For 14 point defects in crystals that contain selenium, change in volume per atom and distance to the site's neighbours were computed at the PBEsol level using the unnamed plane-wave code and are summarized in the table.

```
crystal        crystal structure                      defect  change in volume (%)  mean distance to neighbours (Å)
CuBSe2                     I-42d   S-doped, cell of 32 atoms                  -1.1                            1.948
Cd5SeS4                      R3m   N-doped, cell of 30 atoms                  -3.1                            2.164
MgCd2Se3                  Cmc2_1  Cu-doped, cell of 24 atoms                  -2.3                            2.401
BeCd3Se2S2                  Cmm2  Ga-doped, cell of 32 atoms                   3.0                            2.419
Al3CuP2Se2                 P-4m2   S-doped, cell of 32 atoms                  -0.5                            2.425
HfCu2Se3                    C2/m   P-doped, cell of 24 atoms                  -1.8                            2.520
ZnCdTeSe                      Cm                    8.33% Al                   0.8                            2.585
Ag2HgSiTe2Se2                 C2  Al-doped, cell of 32 atoms                  -0.2                            2.602
Mg2CdSe3                      Cc                    5.56% As                   0.3                            2.603
Cd3Hg3Te4Se2                P3m1  Ga-doped, cell of 36 atoms                  -0.2                            2.632
PdSe2                       Pa-3                    3.12% Sb                   0.6                            2.635
GaInSe3                      R32  Zn-doped, cell of 30 atoms                  -0.1                            2.641
Zn5Se2S3                     R3m   I-doped, cell of 30 atoms                   4.7                            2.782
Zn2CdHgTe2Se2                 Pm                    12.5% Sb                   3.5                            2.928
```

Among the listed crystals, distance to the site's neighbours is largest for Zn2CdHgTe2Se2 with 12.5% Sb (2.928 Å) and smallest for S-doped CuBSe2 (1.948 Å). Crystals with a larger distance to the site's neighbours tend to have a larger change in volume per atom. For Ga-doped Cd3Hg3Te4Se2 and Ga-doped BeCd3Se2S2 the trend does not hold: Ga-doped Cd3Hg3Te4Se2 has the larger distance to the site's neighbours (2.632 Å, 2.419 Å for Ga-doped BeCd3Se2S2), and its change in volume per atom of -0.2 % is smaller than the 3.0 % of Ga-doped BeCd3Se2S2. Zn-doped GaInSe3 and ZnCdTeSe with 8.33% Al also depart from the trend. Zn-doped GaInSe3 has the larger distance to the site's neighbours (2.641 Å against 2.585 Å), but its change in volume per atom is smaller than that of ZnCdTeSe with 8.33% Al (-0.1 % against 0.8 %). Despite similar distance to the site's neighbours (2.401 Å for Cu-doped MgCd2Se3, 2.419 Å for Ga-doped BeCd3Se2S2), the change in volume per atom differs markedly: -2.3 % against 3.0 %.